### A table of mean nearest-neighbour distance and minimum direct gap for crystals of three elements

Below are 6 crystals of three elements with their mean nearest-neighbour distance and minimum direct gap, each calculated with PBE using GPAW.

\begin{tabular}{lrr}
\hline
crystal & mean nearest-neighbour distance (Å) & minimum direct gap (eV) \\
\hline
K3PBr6 (Fm-3m) & 2.92 & 2.546 \\
B2SbAs (P3m1) & 2.14 & 1.008 \\
InAlN2 (R3m) & 1.97 & 0.766 \\
TiCO4 (Pmn2\_1) & 1.51 & 0.745 \\
B2SbP (P-4m2) & 2.08 & 0.704 \\
ZnCd2S3 (I-4m2) & 2.47 & 1.230 \\
\hline
\end{tabular}

As a rule, the minimum direct gap is larger where the mean nearest-neighbour distance is larger, with some exceptions. The trend does not hold for B2SbP and InAlN2. With 2.08 Å against 1.97 Å, B2SbP has the larger mean nearest-neighbour distance, and still its minimum direct gap, at 0.704 eV, is smaller than that of InAlN2, at 0.766 eV. The minimum direct gap is largest for K3PBr6, with 2.546 eV, and smallest for B2SbP, with 0.704 eV.